**Computed volume per atom, electron mean free path at 300 K and Drude plasma energy across crystals with the rock-salt structure**

For 9 crystals with the rock-salt structure we calculated the volume per atom, electron mean free path at 300 K and Drude plasma energy with PBEsol in the unnamed code, and the results are in the table below.

```
crystal,volume per atom (Å³),electron mean free path at 300 K (nm),Drude plasma energy (eV)
InSe,24.5,3,6.79
GaTe,24.4,8,7.80
SnP,21.0,13,8.92
InP,20.3,4,6.70
ScAs,19.8,28,3.13
NiI,19.0,6,6.20
ScP,18.1,31,3.24
ZrB,14.4,8,6.80
TiN,9.3,4,7.92
```

Sorting by electron mean free path at 300 K does not bring the volume per atom into any recognisable order. The largest volume per atom in the table belongs to InSe (24.5 Å³), the smallest volume per atom to TiN (9.3 Å³).